Effective electron mass, band gap and effective hole mass of crystals of four elements

The 7 crystals of four elements in the table are listed with their effective electron mass, band gap and effective hole mass. These were obtained from calculations with PBEsol in Elk. Before these calculations, the structures were relaxed with PBE. The mean atomic mass is not a calculated result. It follows from the formula.

| crystal | structure | mean atomic mass (u) | electron mass (mₑ) | band gap (eV) | hole mass (mₑ) |
|---|---|---|---|---|---|
| Pb2BrClF2 | P4mm | 94.62 | 0.4 | 2.885 | 1.3 |
| InBSbP | R3m | 69.59 | 0.3 | 0.410 | 0.1 |
| RbKSn2O3 | R-3m | 58.57 | 0.3 | 1.119 | 0.2 |
| MgPbSeS | R3m | 85.63 | 0.3 | 0.740 | 0.3 |
| AlBSbAs | P3m1 | 58.62 | 0.3 | 0.518 | 0.2 |
| Cs2Na2TeS | P4mm | 78.58 | 0.2 | 1.925 | 1.1 |
| ScSnSe2I | I-4m2 | 89.70 | 0.2 | 0.660 | 0.3 |

In the table, Pb2BrClF2 has the largest effective hole mass, at 1.3 mₑ, and InBSbP has the smallest effective hole mass, at 0.1 mₑ. In most cases, a crystal whose effective hole mass is larger also has a larger band gap. ScSnSe2I and RbKSn2O3 run against this tendency. ScSnSe2I has the larger effective hole mass, 0.3 mₑ against 0.2 mₑ, but its band gap, 0.660 eV, is smaller than the 1.119 eV of RbKSn2O3.